The table below lists the minimum direct gap, volume per atom and density of 9 crystals that contain aluminium, as calculated with vdW-DF-cx in VASP. No calculation is needed for the mean atomic mass, which is determined by the formula of each crystal.

```
crystal            mean atomic mass (u)  minimum direct gap (eV)  volume per atom (Å³)  density (g/cm³)
AlGa2InTe4 (P3m1)                    99                      0.6                 31.42              5.2
Al3InSb4 (Amm2)                      85                      0.8                 30.80              4.6
AlSb (wurtzite)                      74                      1.0                 29.54              4.2
AlGa2InSe4 (P3m1)                    75                      0.9                 25.68              4.8
Al3InAs4 (Amm2)                      62                      1.1                 24.34              4.2
AlAs (wurtzite)                      51                      1.8                 23.10              3.7
AlP (wurtzite)                       29                      2.4                 20.59              2.3
AlBAs2 (R3m)                         47                      0.5                 18.40              4.2
Sc2Al2InN5 (C2/m)                    33                      2.0                 10.44              5.2
```

- Of the crystals listed, AlGa2InTe4 has the largest volume per atom (31.42 Å³), while Sc2Al2InN5 has the smallest volume per atom (10.44 Å³).
- A tendency can be seen in the table: where the mean atomic mass is higher, the volume per atom is usually larger too.
- An exception to this is found in AlGa2InSe4 and AlSb. The mean atomic mass of AlGa2InSe4 is higher (75 u against 74 u), yet its volume per atom is smaller, at 25.68 Å³ compared with 29.54 Å³.
- For AlP 20.59 Å³, AlAs 23.10 Å³, AlSb 29.54 Å³, the volume per atom is seen to rise with each step down the group of the element that is varied.